## Table of volume per atom and effective electron mass for crystals that contain lead

The table below gives the volume per atom and effective electron mass of 10 crystals that contain lead, calculated with PBE in GPAW 26.7.0.

```json
[
  {"crystal": "SiPbB12", "structure": "P4/mmm", "volume per atom (Å³)": 10.4, "electron mass (mₑ)": 0.30},
  {"crystal": "Ti2SnPb3O9", "structure": "P-3m1", "volume per atom (Å³)": 13.1, "electron mass (mₑ)": 0.89},
  {"crystal": "ZrTiPb2O6", "structure": "Pmm2", "volume per atom (Å³)": 14.3, "electron mass (mₑ)": 0.33},
  {"crystal": "BaSn2PbO6", "structure": "Amm2", "volume per atom (Å³)": 14.4, "electron mass (mₑ)": 0.22},
  {"crystal": "Ba3ZrSnPbO9", "structure": "Amm2", "volume per atom (Å³)": 15.3, "electron mass (mₑ)": 0.25},
  {"crystal": "Ba2HfPbO6", "structure": "P4/mmm", "volume per atom (Å³)": 15.6, "electron mass (mₑ)": 0.26},
  {"crystal": "HfGePb2N4", "structure": "Cm", "volume per atom (Å³)": 16.8, "electron mass (mₑ)": 0.54},
  {"crystal": "SiGePbO6", "structure": "P2", "volume per atom (Å³)": 18.2, "electron mass (mₑ)": 0.65},
  {"crystal": "CsPbF3", "structure": "cubic perovskite", "volume per atom (Å³)": 23.5, "electron mass (mₑ)": 0.44},
  {"crystal": "ZnPbTe2", "structure": "P3m1", "volume per atom (Å³)": 37.5, "electron mass (mₑ)": 0.33}
]
```

The largest effective electron mass in the table belongs to Ti2SnPb3O9, at 0.89 mₑ, and the smallest to BaSn2PbO6, at 0.22 mₑ. For this set of crystals, volume per atom and effective electron mass appear to be unrelated. It helps to group the crystals. Those that contain barium, 3 in all, have a mean effective electron mass of 0.24 mₑ, while the others come to 0.50 mₑ. PBE usually gives volumes slightly larger than measured, and so densities slightly too low.